Entries: 15 crystals of space group Imm2. Columns: formation energy and minimum optical phonon frequency, as calculated with PET-MAD-S 1.6 in UPET.

```
crystal     formation energy (eV/atom)  min. optical phonon at Γ (cm⁻¹)
B3PN2                          -0.5874                              402
HfMoP2                         -1.0079                              142
Zr2HfCN2                       -1.7290                              137
HfNbW2Mo2                      -0.0623                              124
HfTaNbC3                       -0.8720                              115
Ga3AsPN                        -0.3033                               82
Al3SbAs2                       -0.4728                               78
Ga5SbAs2P2                     -0.4002                               57
Mg3Te2Se                       -1.2014                               52
GeSn3C2                         0.6801                               46
In5As3P2                       -0.3750                               45
PdPtCl8                        -0.4636                               35
Li2Bi2Se3S                     -0.8120                              -90
KInCuS3                        -0.5485                             -192
YAlGaN3                        -1.0384                             -248
```

The formation energy is highest for GeSn3C2 and lowest for Zr2HfCN2, at 0.6801 eV/atom and -1.7290 eV/atom. No clear link between the formation energy and the minimum optical phonon frequency is visible here. Imaginary frequencies appear in the table as negative values, and their presence means the structure is not stable in this form.